The values of density, formation energy and volume per atom below were calculated, not measured. They cover 10 crystals of space group C2/m and were obtained with PBE in VASP 6.6.1.

```
crystal     density (g/cm³)  formation energy (eV/atom)  volume per atom (Å³)
Y2Sc4AlN7              4.72                     -1.6400                 12.12
KYAg8                  7.21                     -0.0050                 22.82
Zr5SiN6                6.79                     -1.3807                 11.58
TiTa2NbO8              7.43                     -2.7087                 11.75
In2Au3Bi              12.06                     -0.0497                 23.63
TaMoAs3                9.09                     -0.3245                 18.32
Hf2TiN3               11.17                     -1.7350                 11.08
W4Mo                  17.15                     -0.0001                 16.10
V2PtP2Br2              6.46                     -0.6082                 19.04
ZrHfCo4Si4             7.63                     -0.7866                 13.44
```

The volume per atom ranges from 11.08 Å³ for Hf2TiN3 to 23.63 Å³ for In2Au3Bi. On the whole, the volume per atom follows the formation energy upward.

The tendency does not hold for W4Mo and In2Au3Bi. W4Mo has a higher formation energy (-0.0001 eV/atom vs. -0.0497 eV/atom). Its volume per atom is nonetheless smaller (16.10 Å³ vs. 23.63 Å³). For the 3 crystals that contain nitrogen, the mean volume per atom is 11.59 Å³. For the rest it is 17.87 Å³.